Below are 14 crystals of space group C2/m. Their effective hole mass and Debye temperature were calculated with r2SCAN. The program was the unnamed code.

```
crystal,hole mass (mₑ),elastic Debye temperature (K)
Si3GeO8,1.26,1062
Sc3AlN4,0.41,918
Ti3GeO8,1.96,791
Ca2Mg4TeS5,0.44,445
Ca2Mg4Te3S3,0.44,316
Ca2Mg4Te5S,0.38,282
Mg2ZnHg3O6,1.75,251
BaMg2Hg3O6,2.56,246
Mg2CdHg3O6,1.63,233
CdPb5S6,0.49,220
Ba2SrCaLi4Bi4,0.15,214
Li3Ag5O4,0.91,187
Cs2CuAuO2,0.58,119
Tl2CuAuO2,1.06,91
```

Compare the Debye temperature with the effective hole mass. No clear pattern appears. The Debye temperature ranges from 91 K for Tl2CuAuO2 to 1062 K for Si3GeO8.